Crystals of space group I4/mmm, calculated density and volume per atom

Unnamed-code calculations with PBE give the density and volume per atom listed here for 8 crystals of space group I4/mmm.

```
crystal   density (g/cm³)  volume per atom (Å³)
Os3Bi                19.6                 16.52
CuRe2                17.2                 14.00
HgRu2Ge2             10.8                 16.93
Ge2As                 6.2                 19.81
Sc2I                  4.5                 26.66
CrTlF4                3.8                 24.42
Mg5Te                 2.5                 28.06
Li                    0.6                 20.21
```

Where the density is higher, the volume per atom is usually smaller. An exception: Sc2I has a higher density than Li (4.5 g/cm³ against 0.6 g/cm³), while its volume per atom is larger (26.66 Å³ against 20.21 Å³). Heavier atoms explain why Sc2I is denser than Li even with more room per atom: the mean atomic mass is 72.3 u for Sc2I and 6.9 u for Li. Of all crystals here, Mg5Te has the largest volume per atom and CuRe2 the smallest.